Single layers: calculated electron affinity, ionisation energy and mean nearest-neighbour distance

Below are 9 single layers with their electron affinity, ionisation energy and mean nearest-neighbour distance, as calculated using VASP with rSCAN.

```
crystal,electron affinity (eV),ionisation energy (eV),mean nearest-neighbour distance (Å)
ZrSe2,5.603,6.67,2.72
SnS2,5.211,7.18,2.57
HfS2,5.087,6.78,2.54
Zr2Hf2Te3Se4S,5.025,5.30,2.68
GaInSe2,4.982,6.01,2.56
PtS2,4.676,6.71,2.39
WS2,4.041,5.96,2.41
WMoSe4,3.932,5.49,2.53
CuCl,3.869,5.83,2.38
```

Electron affinity ranges from 3.869 eV for CuCl up to 5.603 eV for ZrSe2. Crystals with a larger electron affinity mostly have a larger mean nearest-neighbour distance as well, though not in every case. Against the tendency, PtS2 shows a larger electron affinity than WMoSe4 (4.676 eV vs. 3.932 eV), while its mean nearest-neighbour distance is smaller (2.39 Å vs. 2.53 Å).